For 8 crystals that contain phosphorus, the volumes per atom were calculated with PBE+U using SIESTA 5.4.2. The results are tabulated below. The mean atomic masses were derived from the formulas alone.

```
crystal    structure  mean atomic mass (u)  volume per atom (Å³)
VPO5            C2/m                    23                12.231
Li2PtP2O7       Imma                    32                12.944
Mn2P2O7         C2/m                    26                11.938
VMn2PO7           Cm                    28                12.627
Li2PdP2O7       Imma                    25                12.902
TaPO5           C2/m                    42                13.127
TaVP2O10          Cm                    32                12.645
Li2NiP2O7       Imma                    21                12.262
```

TaPO5 had the largest volume per atom, at 13.127 Å³, and Mn2P2O7 the smallest, at 11.938 Å³. A higher mean atomic mass tended to go with a larger volume per atom. Mn2P2O7 (mean atomic mass 26 u, volume per atom 11.938 Å³) and Li2NiP2O7 (mean atomic mass 21 u, volume per atom 12.262 Å³) did not fit: the crystal with the higher mean atomic mass had the smaller volume per atom. The series Li2NiP2O7 12.262 Å³, Li2PdP2O7 12.902 Å³, Li2PtP2O7 12.944 Å³ differed in one element only, taken down a group, and the volume per atom grew at each step.